**Fermi velocity, density of states near the Fermi level and lattice parameter a calculated for crystals of the CdI2 type**

For 8 crystals of the CdI2 type we calculated the Fermi velocity, density of states near the Fermi level and lattice parameter a with r2SCAN, using the unnamed code. The results are collected in the table below.

\begin{tabular}{lrrr}
\hline
crystal & mean Fermi velocity (×10⁵ m/s) & DOS within 0.2 eV of the Fermi level (states/eV per atom) & a (Å) \\
\hline
Cu2Rh & 3.8 & 0.82 & 2.62 \\
V2B & 3.4 & 0.68 & 2.93 \\
Ta2B & 4.1 & 0.69 & 3.16 \\
Nb2B & 4.0 & 0.64 & 3.18 \\
CuSn2 & 11.5 & 0.41 & 3.64 \\
NiTe2 & 5.5 & 0.52 & 3.86 \\
WMo2 & 8.0 & 0.50 & 4.46 \\
TaMo2 & 7.4 & 0.48 & 4.49 \\
\hline
\end{tabular}

- TaMo2 shows the largest lattice parameter a (4.49 Å) and Cu2Rh the smallest (2.62 Å).
- Broadly speaking, the density of states near the Fermi level and the lattice parameter a move in opposite directions: where the former is higher, the latter is usually smaller.
- The comparison of WMo2 with CuSn2 runs counter to this trend. Although WMo2 has the higher density of states near the Fermi level of the two (0.50 states/eV per atom against 0.41 states/eV per atom), its lattice parameter a is larger (4.46 Å against 3.64 Å).
- The series V2B 2.93 Å, Nb2B 3.18 Å, Ta2B 3.16 Å differs only in one element, taken successively down a group, but the lattice parameter a shows no monotonic trend along it.